# Elastic constant C33, elastic constant C13 and longitudinal speed of sound for a set of crystals that contain indium

Below you will find 15 crystals that contain indium, together with their elastic constant C33, elastic constant C13 and longitudinal speed of sound. These numbers were calculated using UPET and PET-MAD-S 1.6. Unlike the other columns, the mean atomic mass is simply worked out from the formula of each crystal.

```json
[
  {"crystal": "AlIn3SbAs3", "structure": "P3m1", "C33 (GPa)": 112.9, "C13 (GPa)": 31, "longitudinal speed of sound (km/s)": 4.1, "mean atomic mass (u)": 89.7},
  {"crystal": "AlIn2N3", "structure": "I-4m2", "C33 (GPa)": 222.2, "C13 (GPa)": 131, "longitudinal speed of sound (km/s)": 6.6, "mean atomic mass (u)": 49.8},
  {"crystal": "Al2Ga2InAs5", "structure": "R3m", "C33 (GPa)": 132.2, "C13 (GPa)": 31, "longitudinal speed of sound (km/s)": 4.9, "mean atomic mass (u)": 68.3},
  {"crystal": "NaIn2", "structure": "P6_3/mmc", "C33 (GPa)": 39.4, "C13 (GPa)": 19, "longitudinal speed of sound (km/s)": 3.3, "mean atomic mass (u)": 84.2},
  {"crystal": "Ga2InBi2As", "structure": "I-4m2", "C33 (GPa)": 64.5, "C13 (GPa)": 33, "longitudinal speed of sound (km/s)": 3.3, "mean atomic mass (u)": 124.5},
  {"crystal": "Ti4InGeC2", "structure": "P-6m2", "C33 (GPa)": 215.4, "C13 (GPa)": 76, "longitudinal speed of sound (km/s)": 6.6, "mean atomic mass (u)": 50.4},
  {"crystal": "GaIn2As3", "structure": "P3m1", "C33 (GPa)": 114.7, "C13 (GPa)": 32, "longitudinal speed of sound (km/s)": 4.2, "mean atomic mass (u)": 87.4},
  {"crystal": "GaIn2As2P", "structure": "P3m1", "C33 (GPa)": 123.6, "C13 (GPa)": 33, "longitudinal speed of sound (km/s)": 4.4, "mean atomic mass (u)": 80.0},
  {"crystal": "Ga2InSb3", "structure": "I-4m2", "C33 (GPa)": 68.4, "C13 (GPa)": 34, "longitudinal speed of sound (km/s)": 3.8, "mean atomic mass (u)": 103.3},
  {"crystal": "In2AsP", "structure": "P3m1", "C33 (GPa)": 119.8, "C13 (GPa)": 34, "longitudinal speed of sound (km/s)": 4.3, "mean atomic mass (u)": 83.9},
  {"crystal": "ScInTe2", "structure": "R-3m", "C33 (GPa)": 57.7, "C13 (GPa)": 23, "longitudinal speed of sound (km/s)": 3.5, "mean atomic mass (u)": 103.7},
  {"crystal": "In2SbAs", "structure": "P-4m2", "C33 (GPa)": 67.9, "C13 (GPa)": 39, "longitudinal speed of sound (km/s)": 3.8, "mean atomic mass (u)": 106.6},
  {"crystal": "Na2InBr2Cl", "structure": "P3m1", "C33 (GPa)": 34.9, "C13 (GPa)": 17, "longitudinal speed of sound (km/s)": 3.2, "mean atomic mass (u)": 59.3},
  {"crystal": "InCuSe2", "structure": "P3m1", "C33 (GPa)": 104.2, "C13 (GPa)": 30, "longitudinal speed of sound (km/s)": 3.7, "mean atomic mass (u)": 84.1},
  {"crystal": "AlIn2Sb2P", "structure": "I-4m2", "C33 (GPa)": 73.0, "C13 (GPa)": 41, "longitudinal speed of sound (km/s)": 4.1, "mean atomic mass (u)": 88.5}
]
```

There is a tendency here: the higher the elastic constant C33, the higher the longitudinal speed of sound. It does not hold for every pair. Compared with Ga2InSb3, InCuSe2 has the higher elastic constant C33 (104.2 GPa against 68.4 GPa), yet its longitudinal speed of sound of 3.7 km/s is lower than the 3.8 km/s of Ga2InSb3.